Here we look at 15 crystals that contain tellurium. For each one, the table gives the volume per atom, density and band gap as calculated with PBE using VASP. Keep in mind that PBE usually gives band gaps smaller than the measured values.

```
crystal,structure,volume per atom (Å³),density (g/cm³),band gap (eV)
SnPb3TeS3,P4/mmm,28.7,6.98,0.000
Hg4Te3S,Cmmm,29.0,8.72,0.000
Zn5CdTeS5,P3m1,22.4,4.48,0.000
Pb2TeSe,Imma,32.6,7.91,0.243
Cs4CdHgTe2,R-3m,47.6,4.79,1.690
Cs2TeBr6,Fm-3m,40.3,3.99,2.160
MgZnCd6Hg2Te10,Pm,35.5,5.71,0.274
Ga2GeTe4,I-4m2,28.2,6.08,0.000
HgTe,CsCl type,27.6,9.87,0.000
Zn4CdTe5,I-4m2,30.8,5.45,0.906
Ge2SnTeSe2,P3m1,26.9,5.66,0.411
Mn2TeSe,P-4m2,29.0,4.53,0.000
Hg2TeSe,R-3m,26.7,9.44,0.000
Sn2PbTe2Se,P2_1/m,31.9,6.75,0.166
SnPb2TeS2,I4mm,30.8,6.51,0.672
```

One trend stands out: when the volume per atom is larger, the band gap is in most cases larger too. Exceptions do occur, such as Hg4Te3S compared with Ge2SnTeSe2. With 29.0 Å³ against 26.9 Å³, Hg4Te3S has the larger volume per atom, but its band gap (0.000 eV) is smaller than that of Ge2SnTeSe2 (0.411 eV).